## Gap between filled and empty levels and defect formation energy calculated for point defects in crystals that contain titanium

The table below lists the gap between filled and empty levels and defect formation energy of 14 point defects in crystals that contain titanium, all calculated with PBEsol in the unnamed plane-wave code.

| crystal | crystal structure | defect | gap between filled and empty levels (eV) | defect formation energy (eV) |
|---|---|---|---|---|
| Ti3VO8 | Cm | V interstitial, cell of 37 atoms | 0.00 | −0.237 |
| TiC | zinc blende | C interstitial, cell of 55 atoms | 0.00 | 0.650 |
| Ba2ZrTiO6 | Fm-3m | Ti-on-Zr antisite, cell of 40 atoms | 2.44 | 0.842 |
| K2TiF6 | P-3m1 | K vacancy, cell of 26 atoms | 0.00 | 7.026 |
| CaTiO3 | cubic perovskite | Ti-on-Ca antisite, cell of 40 atoms | 0.00 | 4.622 |
| Mg2TiGeO6 | R3 | Ti-on-Mg antisite (site 2 of 2), cell of 40 atoms | 0.00 | 0.908 |
| HfTiCo2Sb2 | R3m | Co vacancy (next to 1 Hf, 4 Sb and 3 Ti), cell of 23 atoms | 0.00 | 2.359 |
| TiSiC2 | R3m | Si-on-C antisite (next to 1 Si and 3 Ti), −1% biaxial strain in the (0001) plane, cell of 64 atoms | 0.77 | 3.085 |
| Ti2ZnCdO6 | R3 | Zn-on-Cd antisite, cell of 40 atoms | 3.11 | −0.472 |
| Mg4HfTiO8 | C2/m | O vacancy (next to 1 Hf and 3 Mg), cell of 27 atoms | 0.18 | 6.461 |
| ZrHf2TiO8 | Pm | O vacancy (next to 1 Ti), cell of 23 atoms | 0.45 | 5.704 |
| TiS3 | – | S vacancy (3-fold site), sheet, cell of 31 atoms | 0.21 | 0.480 |
| HfTiTe4 | – | Te vacancy (next to 2 Hf and 1 Ti), sheet, cell of 35 atoms | 0.00 | 2.149 |
| SrTiGeO5 | P2_1/c | O vacancy (site 3 of 5), cell of 31 atoms | 2.22 | 3.516 |

In this set, the defect formation energy was highest for the K vacancy in K2TiF6, with 7.026 eV, and lowest for the Zn-on-Cd antisite in Ti2ZnCdO6, with −0.472 eV. The gap between filled and empty levels did not follow the defect formation energy in any clear way across these crystals.

Defects carried no charge in these calculations. Their energies were referenced to the pure elements, which served as the source and sink of the exchanged atoms.